## Table of electron affinity and minimum direct gap for films with (11-20) faces that contain sulfur

Below are calculated values of electron affinity and minimum direct gap for 11 films with (11-20) faces that contain sulfur. The calculations used PBEsol in Quantum ESPRESSO 7.5.

```json
[
  {"crystal": "MgZn2S3(11-20)", "crystal structure": "R3m", "film": "7.7 Å", "electron affinity (eV)": 3.41, "minimum direct gap (eV)": 2.83},
  {"crystal": "ZnS(11-20)", "crystal structure": "R3m", "film": "7.6 Å", "electron affinity (eV)": 3.55, "minimum direct gap (eV)": 2.61},
  {"crystal": "Mg3Te2S(11-20)", "crystal structure": "P3m1", "film": "10.9 Å", "electron affinity (eV)": 3.43, "minimum direct gap (eV)": 2.26},
  {"crystal": "Zn4HgS5(11-20)", "crystal structure": "R3m", "film": "3.8 Å", "electron affinity (eV)": 3.74, "minimum direct gap (eV)": 2.25},
  {"crystal": "Zn4Te2SeS(11-20)", "crystal structure": "P3m1", "film": "8.2 Å", "electron affinity (eV)": 3.49, "minimum direct gap (eV)": 1.98},
  {"crystal": "CdZnS2(11-20)", "crystal structure": "R3m", "film": "9.8 Å", "electron affinity (eV)": 4.14, "minimum direct gap (eV)": 1.90},
  {"crystal": "Ge2SnSe2S(11-20)", "crystal structure": "P3m1", "film": "4.0 Å", "electron affinity (eV)": 3.80, "minimum direct gap (eV)": 1.35},
  {"crystal": "Sn2Pb3Se4S(11-20)", "crystal structure": "R3m", "film": "4.2 Å", "electron affinity (eV)": 3.39, "minimum direct gap (eV)": 1.30},
  {"crystal": "HgPbTeS(11-20)", "crystal structure": "R3m", "film": "7.2 Å", "electron affinity (eV)": 3.92, "minimum direct gap (eV)": 1.19},
  {"crystal": "CdHgSeS(11-20)", "crystal structure": "R3m", "film": "8.5 Å", "electron affinity (eV)": 4.64, "minimum direct gap (eV)": 0.97},
  {"crystal": "CdPb3S4(11-20)", "crystal structure": "R-3m", "film": "6.1 Å", "electron affinity (eV)": 4.40, "minimum direct gap (eV)": 0.50}
]
```

Crystals with a larger electron affinity mostly have a smaller minimum direct gap. The tendency has exceptions. ZnS(11-20) has a larger electron affinity than Sn2Pb3Se4S(11-20), at 3.55 eV against 3.39 eV. Yet its minimum direct gap is larger, at 2.61 eV against 1.30 eV. Mg3Te2S(11-20) and Sn2Pb3Se4S(11-20) match closely in electron affinity (3.43 eV, 3.39 eV). Their minimum direct gap values of 2.26 eV and 1.30 eV do not. CdHgSeS(11-20) has the largest electron affinity in the table, at 4.64 eV. Sn2Pb3Se4S(11-20) has the smallest, at 3.39 eV.